Calculated volume per atom and transverse speed of sound, crystals of three elements

This data set holds 12 crystals of three elements with their volume per atom and transverse speed of sound, all calculated with PBEsol using GPAW.

| crystal | volume per atom (Å³) | transverse speed of sound (km/s) |
|---|---|---|
| Cs3AgO (P6_3/mmc) | 38.6 | 0.922 |
| BaPb2P2 (P-3m1) | 30.0 | 1.503 |
| Cd3HgSe4 (P-43m) | 28.3 | 1.557 |
| InAgSe2 (P-4m2) | 27.2 | 1.568 |
| K2AgAs (Cmcm) | 28.9 | 1.785 |
| LuNiBi (half-Heusler) | 20.9 | 2.228 |
| In4AsP3 (Cm) | 25.9 | 2.471 |
| MgPbS2 (P4/mmm) | 22.2 | 2.599 |
| CsMgF3 (cubic perovskite) | 14.6 | 2.919 |
| LiInSi (half-Heusler) | 19.8 | 3.204 |
| MgGeN2 (I-42d) | 11.9 | 4.218 |
| SnSiO3 (cubic perovskite) | 10.0 | 4.477 |

The transverse speed of sound was highest for SnSiO3 and lowest for Cs3AgO, with values of 4.477 km/s and 0.922 km/s. In most pairs of crystals, the one with the higher transverse speed of sound had the smaller volume per atom.

K2AgAs and Cd3HgSe4 did not fit this. The transverse speed of sound of K2AgAs was higher (1.785 km/s against 1.557 km/s), but its volume per atom, 28.9 Å³, was larger than the 28.3 Å³ of Cd3HgSe4. The 3 crystals that contain silver had a mean transverse speed of sound of 1.425 km/s, the others one of 2.797 km/s.